Table entries give the shear modulus, bulk modulus, elastic constant C44 and Poisson's ratio for 9 crystals that contain zirconium. These values come from MACE-MPA-0 calculations carried out in MACE. The calculations leave open whether all of these crystals can be made. Some exist only on paper.

| crystal | structure | shear modulus (GPa) | bulk modulus (GPa) | C44 (GPa) | Poisson's ratio |
|---|---|---|---|---|---|
| ZrWN | P3m1 | 43.24 | 197 | 22 | 0.398 |
| Ba2Zr3SnO9 | P4/mmm | 55.42 | 156 | 28 | 0.341 |
| LuZrHf2 | P-6m2 | 40.89 | 79 | 41 | 0.279 |
| Zr2GeSnO8 | I-42m | 66.65 | 205 | 41 | 0.353 |
| ZrIn3N4 | Pm-3m | 69.63 | 158 | 79 | 0.308 |
| Zr4NbN5 | I4/mmm | 112.90 | 263 | 81 | 0.312 |
| Ba2ZrHfO6 | Fm-3m | 91.04 | 154 | 83 | 0.254 |
| Zr2Hf2CN3 | P3m1 | 141.17 | 249 | 112 | 0.262 |
| ZrHfO4 | R-3m | 93.07 | 239 | 167 | 0.328 |

The bulk modulus ranges from 79 GPa for LuZrHf2 to 263 GPa for Zr4NbN5. Crystals with a higher bulk modulus tend to have a higher shear modulus as well. The tendency does not hold for ZrWN and Ba2ZrHfO6: ZrWN has the higher bulk modulus, 197 GPa against 154 GPa, but a lower shear modulus, 43.24 GPa against 91.04 GPa. Among the 4 entries that contain nitrogen, the mean bulk modulus is 217 GPa. Among the other entries, it is 167 GPa.